### Crystals that contain indium and their maximum zone-centre phonon frequency without LO shift and Debye temperature

For 10 crystals that contain indium I have computed the maximum zone-centre phonon frequency without LO shift and Debye temperature with PET-OMat-S, using UPET. The results are collected in the table below.

```
crystal            max. phonon at Γ, no LO shift (cm⁻¹)  elastic Debye temperature (K)
InCuAg4Sn2 (Pm)                                   148.7                         149.64
AlIn3Pd2 (Cmmm)                                   218.7                         181.78
NaInS2 (I-42d)                                    312.9                         199.65
In4NiAg (P4/mmm)                                  171.7                         214.25
Ga3In4Sb4As3 (Cm)                                 219.5                         227.33
AlIn3SbAs3 (R3m)                                  299.7                         234.87
AlIn6As5N2 (Cm)                                   470.2                         267.57
Mg2InCuS4 (I-42m)                                 341.5                         308.81
Sc3InN (Pm-3m)                                    465.6                         517.95
Al2In3BN6 (P31m)                                  898.3                         543.09
```

The highest Debye temperature in the table belongs to Al2In3BN6 and the lowest to InCuAg4Sn2. There is a tendency, though not a strict one, for the maximum zone-centre phonon frequency without LO shift to increase with the Debye temperature. I note an exception in Ga3In4Sb4As3 and NaInS2. Although Ga3In4Sb4As3 has a higher Debye temperature (227.33 K) than NaInS2 (199.65 K), its maximum zone-centre phonon frequency without LO shift of 219.5 cm⁻¹ is lower than the 312.9 cm⁻¹ found for NaInS2. Among the crystals that contain nitrogen, of which there are 3, the Debye temperature averages 442.87 K, while among the rest it averages 216.62 K.